### Crystals of four elements: mean nearest-neighbour distance, maximum zone-centre phonon frequency without LO shift and minimum optical phonon frequency

The table collects MACE-MPA-0 results from MACE for the mean nearest-neighbour distance, maximum zone-centre phonon frequency without LO shift and minimum optical phonon frequency of 16 crystals of four elements.

| crystal | structure | mean nearest-neighbour distance (Å) | max. phonon at Γ, no LO shift (cm⁻¹) | min. optical phonon at Γ (cm⁻¹) |
|---|---|---|---|---|
| Sr2LaNbO6 | P4/mmm | 2.2789 | 741.16 | -299.53 |
| Ba2TiPbO6 | Pmm2 | 2.1698 | 644.18 | -231.77 |
| SrCaPt2O6 | P-6m2 | 2.1792 | 611.21 | -178.42 |
| GaInSiO4 | C2/m | 1.8677 | 848.78 | -175.77 |
| TiCu2PbO4 | I-4m2 | 2.1013 | 484.94 | -168.26 |
| Ca3Ti2SnO9 | Cmmm | 2.0716 | 840.74 | -151.64 |
| LiInPt2F8 | I422 | 2.0827 | 459.16 | -144.83 |
| BaZr2SnO6 | I-42m | 2.2426 | 743.91 | -103.43 |
| BaCo2CN | Fmmm | 2.0712 | 682.61 | -27.19 |
| HfSiGe2O8 | C2 | 1.7211 | 980.54 | 50.11 |
| MgZn4CdSe6 | C2 | 2.5143 | 270.62 | 52.56 |
| Mn2Ni6Pd3Pt | Pmm2 | 2.5840 | 241.40 | 76.24 |
| Al4NiPtRu2 | P4/mmm | 2.5803 | 373.40 | 77.13 |
| Mg2GaIn3O8 | R-3m | 2.0623 | 593.90 | 78.12 |
| La2YScO6 | Amm2 | 2.2190 | 594.05 | 81.43 |
| Nb3AlCuMo3 | R3 | 2.5854 | 280.05 | 106.80 |

In most cases, the crystal with the higher maximum zone-centre phonon frequency without LO shift has the smaller mean nearest-neighbour distance. Compared with LiInPt2F8, Sr2LaNbO6 has a higher maximum zone-centre phonon frequency without LO shift (741.16 cm⁻¹ against 459.16 cm⁻¹) but a larger mean nearest-neighbour distance (2.2789 Å against 2.0827 Å), contrary to the trend. The mean nearest-neighbour distance ranges from 1.7211 Å for HfSiGe2O8 to 2.5854 Å for Nb3AlCuMo3.

Negative entries in the table denote imaginary phonon frequencies, which show that the structure is not stable in this form.